The mean nearest-neighbour distance and density of 10 crystals of space group C222 were determined by PBEsol calculations in Quantum ESPRESSO and are presented below.

| crystal | mean nearest-neighbour distance (Å) | density (g/cm³) |
|---|---|---|
| Hf2GeO6 | 1.83 | 4.4 |
| Zr2TiNbO8 | 2.01 | 4.7 |
| Al4Cu2AsPSe4 | 2.38 | 4.3 |
| GaIn2Bi3 | 3.05 | 9.2 |
| Cs3Zr3CuAu2N6 | 2.32 | 6.5 |
| Ti3WO8 | 1.94 | 5.4 |
| ZnBe2F6 | 1.59 | 2.4 |
| ZnBe2H6 | 1.45 | 1.7 |
| Sc2TaNbO8 | 1.98 | 5.2 |
| Mg3Cu5 | 2.60 | 5.9 |

With some exceptions, the crystals with a larger mean nearest-neighbour distance also show a higher density. One departure from the trend concerns Al4Cu2AsPSe4 and Ti3WO8: the mean nearest-neighbour distance of Al4Cu2AsPSe4 is larger (2.38 Å versus 1.94 Å), yet its density (4.3 g/cm³) is lower than that of Ti3WO8 (5.4 g/cm³). The density ranges from 1.7 g/cm³ for ZnBe2H6 to 9.2 g/cm³ for GaIn2Bi3.